For each of 11 point defects in crystals that contain copper the table gives change in volume per atom and maximum gap near the Fermi level from r2SCAN calculations run in the unnamed code.

```
crystal    crystal structure                      defect  change in volume (%)  max. gap near the Fermi level (eV)
GaCuTe2                I-42d                      10% Ag                   1.2                                0.70
Cu2ZnSnS4                I-4  Mo-doped, cell of 40 atoms                  -1.0                                0.62
Cu2SiS3                   Cc  In-doped, cell of 36 atoms                   2.4                                1.48
CuBSe2                 I-42d   I-doped, cell of 32 atoms                   2.4                                0.71
BaCu2O2             I4_1/amd  Ag-doped, cell of 30 atoms                   1.1                                1.66
CuScO2              P6_3/mmc   S-doped, cell of 32 atoms                   1.7                                2.09
GaCuW2O8                  P2                     3.12% N                   0.1                                0.70
CuPN2                  I-42d  Co-doped, cell of 32 atoms                   1.3                                1.79
BaScCuSe3               Cmcm                      25% Pb                   5.4                                0.88
Cu2GeTeS2               Imm2   P-doped, cell of 30 atoms                   0.0                                0.29
CuInS2                 I-42d                    12.5% Li                  -1.5                                0.66
```

Of all entries, BaScCuSe3 with 25% Pb reaches the largest change in volume per atom, 5.4 %, while CuInS2 with 12.5% Li has the smallest change in volume per atom, -1.5 %. A larger change in volume per atom generally goes with a larger maximum gap near the Fermi level here, though not in every case. An exception: I-doped CuBSe2 has a larger change in volume per atom than Ag-doped BaCu2O2 (2.4 % against 1.1 %), yet its maximum gap near the Fermi level is smaller (0.71 eV against 1.66 eV). Mean change in volume per atom: 0.0 % for the 4 crystals that contain sulfur, 1.9 % for the remaining ones.